Below are the density and lattice parameter a of 7 crystals with the rutile structure that contain oxygen. Each value comes from a revPBE calculation carried out in SIESTA.

| crystal | density (g/cm³) | a (Å) |
|---|---|---|
| WO2 | 10.50 | 5.01 |
| NbO2 | 5.69 | 4.98 |
| ZrO2 | 5.15 | 4.92 |
| SnO2 | 6.32 | 4.90 |
| HfO2 | 8.97 | 4.89 |
| TiO2 | 4.08 | 4.67 |
| IrO2 | 11.32 | 4.54 |

Of the crystals in the table, WO2 has the largest lattice parameter a, at 5.01 Å, while IrO2 has the smallest, at 4.54 Å. In this table, the density and the lattice parameter a show no clear relation to each other. The lattice parameter a follows no steady trend along TiO2 4.67 Å, ZrO2 4.92 Å, HfO2 4.89 Å, although only one element changes, down its group.